Calculated minimum direct gap, density and mean nearest-neighbour distance of crystals of space group Imm2 that contain phosphorus

Listed below are the minimum direct gap, density and mean nearest-neighbour distance of 12 crystals of space group Imm2 that contain phosphorus, as calculated with r2SCAN in VASP 6.6.1.

```
crystal      minimum direct gap (eV)  density (g/cm³)  mean nearest-neighbour distance (Å)
Al2BAsP2                       1.720             3.09                               2.1371
B3P2N                          1.390             3.12                               1.7235
Al3As2P                        1.934             3.29                               2.4010
Al2GaSbP2                      1.076             3.69                               2.4336
Al2Ga3As2P3                    1.792             3.94                               2.3884
Al3Ga2As4P                     1.673             4.10                               2.4312
B3As2P                         2.054             4.55                               1.9964
AlGa4As4P                      1.426             4.75                               2.4198
Ga3SbP2                        1.062             4.77                               2.4045
Ga3As2P                        1.363             4.94                               2.3927
Ga5SbAs2P2                     0.843             4.96                               2.4400
In3As2P                        0.368             5.28                               2.5885
```

The minimum direct gap is largest for B3As2P (2.054 eV) and smallest for In3As2P (0.368 eV). In most cases, the minimum direct gap is smaller where the mean nearest-neighbour distance is larger.

The tendency does not hold for Al3As2P and B3P2N. With a mean nearest-neighbour distance of 2.4010 Å, Al3As2P exceeds B3P2N (1.7235 Å), but its minimum direct gap, 1.934 eV, is larger than that of B3P2N, 1.390 eV. Al3Ga2As4P and Ga3As2P likewise run counter to the trend, since for Al3Ga2As4P a larger mean nearest-neighbour distance (2.4312 Å versus 2.3927 Å) is accompanied by a larger minimum direct gap (1.673 eV versus 1.363 eV).